The following 7 crystals of space group Pmmn are listed with their band gaps, as calculated with rev-vdW-DF2 in the program Quantum ESPRESSO 7.5. The column for mean atomic mass is derived from the formula rather than from the calculations.

\begin{tabular}{lrr}
\hline
crystal & band gap (eV) & mean atomic mass (u) \\
\hline
LuSBr & 2.8 & 95.64 \\
Sn2PbO3 & 0.6 & 82.10 \\
CoSBr & 0.0 & 56.97 \\
BSbN2 & 0.0 & 40.15 \\
AlBN2 & 3.4 & 16.45 \\
WMoSe4 & 0.9 & 99.28 \\
GaSBr & 1.3 & 60.56 \\
\hline
\end{tabular}

There is no obvious connection here between the mean atomic mass and the band gap.